## Calculated mean nearest-neighbour distance, minimum direct gap and formation energy for crystals of two elements

The table lists 10 crystals of two elements with their mean nearest-neighbour distance, minimum direct gap and formation energy. All values were calculated with rSCAN in GPAW.

\begin{tabular}{lrrrr}
\hline
crystal & structure & mean nearest-neighbour distance (Å) & minimum direct gap (eV) & formation energy (eV/atom) \\
\hline
LiH & rock salt & 2.002 & 3.52 & -0.47 \\
AlN & rock salt & 2.019 & 6.48 & -1.46 \\
ZnO & rock salt & 2.132 & 3.05 & -1.52 \\
SnC & P6\_3mc & 2.178 & 1.16 & 0.70 \\
SiGe & Imm2 & 2.378 & 1.35 & 0.01 \\
SiGe & wurtzite & 2.400 & 0.76 & 0.04 \\
ZnSe & zinc blende & 2.447 & 1.88 & -0.85 \\
ZnSe & wurtzite & 2.448 & 1.92 & -0.85 \\
AlAs & wurtzite & 2.457 & 2.25 & -0.64 \\
RbBr & CsCl type & 3.568 & 4.93 & -2.03 \\
\hline
\end{tabular}

On the whole, a crystal with a higher formation energy has a smaller minimum direct gap. This is a tendency, not a law. Compare LiH and ZnSe (zinc blende). LiH has the higher formation energy, -0.47 eV/atom against -0.85 eV/atom. But its minimum direct gap, 3.52 eV, is larger than the 1.88 eV of ZnSe (zinc blende). Of all the crystals here, AlN has the largest minimum direct gap: 6.48 eV. At the other end sits SiGe (wurtzite), with 0.76 eV.